The data set covers 10 crystals that contain tungsten. For each of them it gives the formation energy, density and mean nearest-neighbour distance, calculated with WC using Quantum ESPRESSO.

```
crystal   structure  formation energy (eV/atom)  density (g/cm³)  mean nearest-neighbour distance (Å)
WN         wurtzite                       -0.21            14.10                                 1.99
VW2N3           R32                       -0.72            13.28                                 2.13
WAs        wurtzite                        0.43            12.63                                 2.54
AlFe2W      Heusler                       -0.22            10.97                                 2.51
WSi2         P6_222                       -0.34             9.90                                 2.57
WSi2         I4/mmm                       -0.41             9.86                                 2.60
WMoSi3Ge       Amm2                       -0.37             8.76                                 2.61
WMoSi4       P4/mmm                       -0.49             8.06                                 2.60
Na2WO4       spinel                       -2.14             5.09                                 1.97
Na4WMoO8      F-43m                       -2.11             4.35                                 1.96
```

Crystals with a higher density mostly have a higher formation energy as well, though the rule does not hold for every pair. One exception is VW2N3: its density is higher than that of WSi2 (P6_222) (13.28 g/cm³ against 9.90 g/cm³), yet its formation energy is lower, at -0.72 eV/atom against -0.34 eV/atom. At the top end of the density range stands WN with 14.10 g/cm³. The bottom end is Na4WMoO8 with 4.35 g/cm³.